## Volume per atom, refractive index and formation energy of crystals of space group C2/c

Data: volume per atom, refractive index and formation energy of 11 crystals of space group C2/c, each value calculated in the unnamed plane-wave code with PBEsol.

```
crystal    volume per atom (Å³)  long-wavelength refractive index  formation energy (eV/atom)
ThTi2O6                   11.96                             2.403                     -3.4009
CaZnSi2O6                 11.08                             1.819                     -2.6929
NaLiNb2O6                 13.09                             1.990                     -2.5573
NaNbO3                    13.82                             1.971                     -2.5061
CaMgSi2O6                 11.00                             1.749                     -3.0078
LaNbO4                    13.58                             2.221                     -3.2089
LiNbO3                    11.94                             2.073                     -2.5875
YNbO4                     12.08                             2.219                     -3.2509
CaCdSi2O6                 12.15                             1.815                     -2.6150
Na3ClF2                   15.88                             1.471                     -2.3489
KSbS2                     28.65                             2.426                     -0.7553
```

Highest value of refractive index: KSbS2, 2.426. Lowest value: Na3ClF2, 1.471. No clear connection between the refractive index and the formation energy can be seen here. The refractive index is almost equal for ThTi2O6 and KSbS2, at 2.403 and 2.426. Their formation energy differs clearly: -3.4009 eV/atom against -0.7553 eV/atom. For the 3 crystals that contain calcium, the refractive index averages 1.794, compared with 2.097 for all others. Whether every crystal listed here can be made is not determined by these calculations, and some are known only as calculated structures.